# Table of longitudinal speed of sound, volume per atom and Poisson's ratio for crystals of space group P2_1

I ran r2SCAN calculations in the unnamed code for 12 crystals of space group P2_1, and the table collects their longitudinal speed of sound, volume per atom and Poisson's ratio.

<table>
<tr><th>crystal</th><th>longitudinal speed of sound (km/s)</th><th>volume per atom (Å³)</th><th>Poisson's ratio</th></tr>
<tr><td>SiGeN2O</td><td>7.5</td><td>12.8</td><td>0.19</td></tr>
<tr><td>NiRuSi2</td><td>7.1</td><td>12.0</td><td>0.30</td></tr>
<tr><td>YNbO4</td><td>6.6</td><td>12.0</td><td>0.27</td></tr>
<tr><td>Co2SiGe</td><td>6.6</td><td>11.3</td><td>0.28</td></tr>
<tr><td>Mn2SiGe</td><td>6.1</td><td>12.6</td><td>0.23</td></tr>
<tr><td>ZrSiN2O</td><td>6.1</td><td>15.7</td><td>0.27</td></tr>
<tr><td>Ru2SiGe</td><td>6.0</td><td>13.7</td><td>0.29</td></tr>
<tr><td>Zr2TeSO2</td><td>5.5</td><td>17.2</td><td>0.33</td></tr>
<tr><td>HfSiN2O</td><td>5.2</td><td>15.5</td><td>0.28</td></tr>
<tr><td>Re2SiGe</td><td>5.1</td><td>14.1</td><td>0.34</td></tr>
<tr><td>SiSn</td><td>4.7</td><td>24.2</td><td>0.19</td></tr>
<tr><td>GeSn</td><td>3.9</td><td>25.9</td><td>0.20</td></tr>
</table>

As a rule, the larger the volume per atom, the lower the longitudinal speed of sound, although the trend is not strict. One exception is SiGeN2O: its volume per atom is larger than that of YNbO4 (12.8 Å³ against 12.0 Å³), yet its longitudinal speed of sound is higher (7.5 km/s against 6.6 km/s). Of all entries, GeSn has the largest volume per atom, at 25.9 Å³, and Co2SiGe has the smallest, at 11.3 Å³.